The table below lists the gap between filled and empty levels and maximum atomic spin moment of 16 point defects in crystals that contain silicon, calculated with r2SCAN in VASP.

\begin{tabular}{lrrrr}
\hline
crystal & crystal structure & defect & gap between filled and empty levels (eV) & max. spin moment of an atom (μB) \\
\hline
NaLiSiH6 & F-43m & H vacancy, cell of 35 atoms & 0.411 & 0.109 \\
MgSiAs2 & I-42d & As vacancy, cell of 31 atoms & 0.072 & 0.115 \\
SiO2 & Ibam & Ag-doped, cell of 54 atoms & 0.437 & 0.170 \\
ZnCu2SiS4 & Pmn2\_1 & As-doped, cell of 32 atoms & 0.042 & 0.182 \\
Si4GeSnN8 & Pm & N vacancy (site 7 of 8), cell of 27 atoms & 0.229 & 0.194 \\
Sc2Si2O7 & C2/m & Sr-doped, cell of 33 atoms & 0.085 & 0.232 \\
Mg2TiSiO6 & R3 & Mg-on-Ti antisite, cell of 40 atoms & 0.000 & 0.257 \\
Si5SnN8 & Pm & 6.25\% O & 0.482 & 0.271 \\
ZnAg2SiS4 & Pc & Cu-doped, cell of 32 atoms & 0.000 & 0.281 \\
YScSi2O7 & C2 & Bi-doped, cell of 33 atoms & 0.986 & 0.329 \\
SiSn6O8 & F-43m & Ga-doped, cell of 30 atoms & 0.613 & 0.344 \\
SiGe3O8 & P2/m & Ge vacancy (site 2 of 2), cell of 47 atoms & 0.248 & 0.647 \\
In2Si2O7 & C2/m & Ti-doped, cell of 44 atoms & 0.415 & 0.866 \\
BaSi2 & Pnma & V-doped, cell of 24 atoms & 0.000 & 2.474 \\
SiGe & Cm & Mn-doped, cell of 36 atoms & 0.000 & 3.633 \\
CoSi & P2\_13 & Mn-doped, cell of 32 atoms & 0.000 & 3.655 \\
\hline
\end{tabular}

The maximum atomic spin moment ranges from 0.109 μB for the H vacancy in NaLiSiH6 to 3.655 μB for Mn-doped CoSi. No clear connection between the gap between filled and empty levels and the maximum atomic spin moment can be discerned in these data.